**Results for point defects in crystals that contain tungsten: outward shift of the neighbours, maximum shift of a host atom and density of states near the Fermi level**

For 14 point defects in crystals that contain tungsten, the outward shift of the neighbours, maximum shift of a host atom and density of states near the Fermi level were calculated with PBEsol using the unnamed code, and the table gives the results.

| crystal | crystal structure | defect | mean outward shift of neighbours (Å) | max. shift of a host atom (Å) | DOS within 0.4 eV of the Fermi level (states/eV per atom) |
|---|---|---|---|---|---|
| Ta8W | I4/mmm | W-on-Ta antisite (14-fold site), cell of 27 atoms | -0.015 | 0.04 | 1.1 |
| ZrHfWMo3 | R3m | Mo-on-Hf antisite, cell of 24 atoms | -0.014 | 0.02 | 0.6 |
| WMo3 | P4/mmm | Mo-on-W antisite, cell of 32 atoms | -0.003 | 0.00 | 0.6 |
| Pt2W | Immm | Pt-on-W antisite, cell of 27 atoms | 0.029 | 0.03 | 0.6 |
| Ti3Al8W | Amm2 | Al-on-Ti antisite (site 3 of 3), cell of 36 atoms | -0.011 | 0.09 | 0.5 |
| W | bcc | W vacancy, cell of 31 atoms | -0.025 | 0.03 | 0.5 |
| YWO4 | Cmmm | W-on-Y antisite, cell of 24 atoms | -0.237 | 0.29 | 0.4 |
| WMo7N8 | Pmm2 | N vacancy (site 3 of 4), cell of 31 atoms | -0.006 | 0.06 | 0.4 |
| SrW4O12 | Im-3m | W vacancy, cell of 33 atoms | 0.109 | 0.38 | 0.4 |
| TiWC2 | P-6m2 | Ti vacancy, cell of 31 atoms | -0.029 | 0.06 | 0.3 |
| WP2 | Cmc2_1 | P vacancy (4-fold site), cell of 35 atoms | -0.277 | 0.29 | 0.3 |
| WN | P6_3/mmc | W vacancy (site 2 of 2), cell of 31 atoms | -0.006 | 0.10 | 0.3 |
| Al10WMo | P312 | Al vacancy (site 5 of 5), cell of 35 atoms | -0.028 | 0.14 | 0.3 |
| WB4 | Immm | B vacancy, +1.5% biaxial strain in the (001) plane, cell of 39 atoms | 0.097 | 0.21 | 0.2 |

The outward shift of the neighbours and the density of states near the Fermi level vary here without an evident connection. Of all entries, the W vacancy in SrW4O12 reaches the largest outward shift of the neighbours (0.109 Å) and the P vacancy in WP2 the smallest (-0.277 Å).